# Computed work function and density of states near the Fermi level of sheets that contain sulfur

The table below contains 10 sheets that contain sulfur. For each of them it gives the work function and density of states near the Fermi level, which were calculated with PBE using CP2K. The crystal structures had been relaxed with PBE+D3(BJ) before these calculations were made.

| crystal | form | work function (eV) | DOS within 0.2 eV of the Fermi level (states/eV per atom) |
|---|---|---|---|
| Hf3TaSe7S | 2 layers | 5.04 | 0.31 |
| TiTaSe2S2 | single layer | 5.17 | 0.45 |
| Ti4Te6SeS | single layer | 4.87 | 0.43 |
| Ta2SiS2 | single layer | 5.07 | 0.34 |
| Zr4Te6SeS | single layer | 4.94 | 0.23 |
| NbCrS4 | 2 layers | 6.03 | 0.37 |
| NbS2 | turned 180°, S over a hollow | 6.23 | 0.82 |
| TaNbPdS6 | 2 layers | 5.68 | 0.15 |
| Ta2PdS6 | single layer | 5.45 | 0.15 |
| ScNbS4 | 2 layers | 6.24 | 0.11 |

- The work function ranges from 4.87 eV for Ti4Te6SeS to 6.24 eV for ScNbS4.
- There is no clear connection between the density of states near the Fermi level and the work function among these crystals.
- Averaged over the 4 crystals that contain niobium, the work function is 6.04 eV. For the remaining crystals the mean is 5.09 eV.